Table of minimum direct gap and effective electron mass for crystals of three elements

This exercise uses 13 crystals of three elements. Their minimum direct gap and effective electron mass come from calculations with GLLB-SC in GPAW. The structures used here come from an earlier relaxation with r2SCAN+rVV10. The mean atomic mass needs no calculation of the crystal. The formula is enough.

| crystal | structure | minimum direct gap (eV) | mean atomic mass (u) | electron mass (mₑ) |
|---|---|---|---|---|
| Sn4Se3S | Pm | 1.4 | 93.0 | 0.24 |
| Sc2Ge2S5 | P-3m1 | 1.5 | 43.9 | 0.40 |
| GaBN2 | P-62m | 4.9 | 27.1 | 0.51 |
| Ge7SnSe8 | Cm | 1.5 | 78.7 | 0.26 |
| IrTe6Br3 | R-3c | 1.9 | 119.8 | 0.39 |
| GeICl | Pnma | 3.9 | 78.3 | 0.46 |
| AlB2N3 | Cm | 5.1 | 15.1 | 1.08 |
| Al3B4N7 | Cm | 5.8 | 15.9 | 0.48 |
| W4TeS7 | R3m | 2.1 | 90.6 | 0.60 |
| SnICl | Pnma | 3.9 | 93.7 | 0.50 |
| Sn2SeS | Pmc2_1 | 1.5 | 87.1 | 0.26 |
| MgSnS2 | P4/nmm | 2.1 | 51.8 | 0.66 |
| Ge3PbSe4 | Pm | 1.6 | 92.6 | 0.47 |

Of all the crystals, Al3B4N7 has the largest minimum direct gap. It is 5.8 eV. At the other end stands Sn4Se3S, with 1.4 eV. There is a trend. A larger effective electron mass tends to go with a larger minimum direct gap. Compare MgSnS2 and Al3B4N7. The effective electron mass is larger for MgSnS2, 0.66 mₑ against 0.48 mₑ. Still, the minimum direct gap of MgSnS2 is smaller, 2.1 eV against 5.8 eV. Take the 3 crystals that contain boron. Their minimum direct gap is 5.3 eV on average. The remaining crystals average 2.1 eV.